### Table of electron affinity, ionisation energy and band gap for sheets that contain selenium

The table lists electron affinity, ionisation energy and band gap for 7 sheets that contain selenium, calculated with HSEsol in VASP. The crystal structures had been relaxed with PBE+D3(BJ) before these calculations.

```
crystal                     form  electron affinity (eV)  ionisation energy (eV)  band gap (eV)
GeAsSe              single layer                    3.53                    6.30            2.8
GaSe                    2 layers                    3.71                    5.96            2.3
MoSe2               single layer                    3.67                    5.81            2.1
InSe     turned 180°, Se over Se                    4.36                    6.27            1.9
As2Se3                  2 layers                    3.87                    5.64            1.8
WMoSe4                  2 layers                    3.80                    5.48            1.7
ZrSe2                   2 layers                    5.14                    6.02            0.9
```

Crystals with a larger electron affinity mostly have a smaller band gap. Counterexample: InSe, electron affinity 4.36 eV, band gap 1.9 eV, against WMoSe4, electron affinity 3.80 eV, band gap 1.7 eV. The electron affinity is larger for InSe, the band gap larger. GeAsSe has the largest band gap in the table, 2.8 eV, and ZrSe2 the smallest, 0.9 eV.